# Calculated density and volume per atom for crystals that contain cadmium

This page collects the calculated density and volume per atom of 8 crystals that contain cadmium, obtained with r2SCAN+rVV10 in the unnamed code.

```
crystal     structure  density (g/cm³)  volume per atom (Å³)
BeCdTeSe         P3m1              5.4                25.229
ZnCdSeS          P3m1              5.1                23.607
CdZnS2            R3m              4.5                22.074
Mg2ZnCdSe4     P4/mmm              5.5                20.595
CdBiClO2         Cmcm              7.3                17.700
HfIn2CdO4       P-3m1              7.0                17.236
Mn3CdGe2       P6/mmm              6.8                17.161
V2MnCdO7           C2              4.4                13.027
```

No clear trend connects density with volume per atom in this table. Mean atomic mass in u, divided by volume per atom in Å³, gives the density in u/Å³. A factor of 1.6605 converts this to g/cm³.